Effective hole mass and shear modulus of crystals of space group P-43m that contain selenium

This brief covers 8 crystals of space group P-43m that contain selenium. For each, it gives effective hole mass and shear modulus. The values come from PBEsol calculations run in GPAW.

```
crystal	hole mass (mₑ)	shear modulus (GPa)
Cd4Se3S	0.16	16
Zn4Te3Se	0.18	25
Zn4TeSe3	0.20	27
Mg3Ag2Se4	0.20	13
Zn3CdSe4	0.20	24
Cd4SeS3	0.23	17
Mg3ZnSe4	0.42	17
NaLi7Se4	0.62	22
```

The shear modulus and the effective hole mass show no clear relation in this table. The largest effective hole mass belongs to NaLi7Se4, at 0.62 mₑ. The smallest belongs to Cd4Se3S, at 0.16 mₑ.